# Table of surface energy, ionisation energy and electron affinity for films that contain silicon

The table below lists the surface energy, ionisation energy and electron affinity of 13 films that contain silicon, calculated with PBE in VASP 6.6.1.

```
crystal          crystal structure    film  surface energy (J/m²)  ionisation energy (eV)  electron affinity (eV)
CdSiAs2(11-20)                 R3m   8.3 Å                   0.20                   4.868                    4.52
SnSiO4(100)                P-42_1m   4.5 Å                   0.25                   7.926                    5.37
ZnSiSb2(11-20)                P3m1   4.3 Å                   0.31                   5.065                    4.29
Si5Pb3(11-20)                  R3m   4.3 Å                   0.51                   4.353                    4.26
SiS2(110)                    I-42d   7.6 Å                   0.56                   6.756                    4.40
TaSi2BiO8(100)               I-4m2   3.4 Å                   0.67                   6.557                    4.85
SiGeO4(110)                 I4_1md   8.7 Å                   0.81                   8.390                    5.60
In2Si2O7(110)                 C2/m   5.2 Å                   0.83                   7.218                    5.30
CaAl2Si2(11-20)              P-3m1   8.3 Å                   0.86                   3.921                    3.48
Lu2Si2O7(110)                 C2/m  15.9 Å                   0.96                   6.631                    2.44
FeSiO3(001)                   C2/c   7.5 Å                   1.27                   4.849                    4.82
HfSiO4(110)                  F-43m  11.7 Å                   1.54                   5.530                    4.75
Y2Si3N4O3(100)             P-42_1m   7.6 Å                   2.37                   4.349                    2.95
```

As a rule, though with some exceptions, the crystals with the larger electron affinities also have the higher ionisation energies. Not every pair follows the pattern. For FeSiO3(001) and Lu2Si2O7(110), the electron affinities are 4.82 eV and 2.44 eV, so FeSiO3(001) has the larger electron affinity, yet the ionisation energies are 4.849 eV and 6.631 eV, and the ionisation energy of FeSiO3(001) is the lower one.